Point defects in crystals that contain selenium: calculated gap between filled and empty levels and maximum atomic spin moment

All entries in the table below, the gap between filled and empty levels and maximum atomic spin moment of 18 point defects in crystals that contain selenium, are results of calculations with r2SCAN+D3(BJ) performed in the unnamed code.

```
crystal	crystal structure	defect	gap between filled and empty levels (eV)	max. spin moment of an atom (μB)
GaSe	P6_3/mmc	Fe-doped, cell of 32 atoms	0.07	3.649
WMo3Se3S5	Pm	Fe-doped, cell of 24 atoms	0.05	2.381
MoSe2	P6_3/mmc	Ru-doped, cell of 24 atoms	0.00	0.693
Bi2SeO5	Aem2	Bi vacancy (site 2 of 3), cell of 31 atoms	1.04	0.638
KNaSe	half-Heusler	As-doped, cell of 24 atoms	0.00	0.552
HfSe2	CdI2 type	Nb-doped, cell of 27 atoms	0.00	0.540
MgSe	rock salt	Bi-doped, cell of 54 atoms	0.00	0.312
InSe	P6_3/mmc	Ir-doped, cell of 32 atoms	0.00	0.305
Mo4Se5S3	Cm	Sb-doped, cell of 24 atoms	0.00	0.276
ScSiSe3	–	Tl-doped, sheet, cell of 40 atoms	0.62	0.158
GaIn3Se3S	P3m1	In-on-Se antisite (site 3 of 3), cell of 32 atoms	0.00	0.138
Al8Se5S3	P3m1	Cd-doped, cell of 48 atoms	0.21	0.077
Al4Se3S	P3m1	Cd-doped, cell of 32 atoms	0.00	0.061
TiSnSeS3	P3m1	Ti-on-Sn antisite (next to 6 S), cell of 36 atoms	0.00	0.051
GaIn3TeSe3	P3m1	close pair of Si dopants, cell of 32 atoms	0.03	0.007
Hf2SeS3	P3m1	Se vacancy, cell of 23 atoms	0.08	0.000
Ti2Sn3Se2S8	P3m1	Sn-on-Ti antisite (site 2 of 2), cell of 45 atoms	0.00	0.000
Ga4Te3Se	P-3m1	middle pair of Sb dopants, cell of 48 atoms	0.00	0.000
```

Knowing the maximum atomic spin moment of a crystal here tells us little about its gap between filled and empty levels, since the two do not appear to be related in any clear way.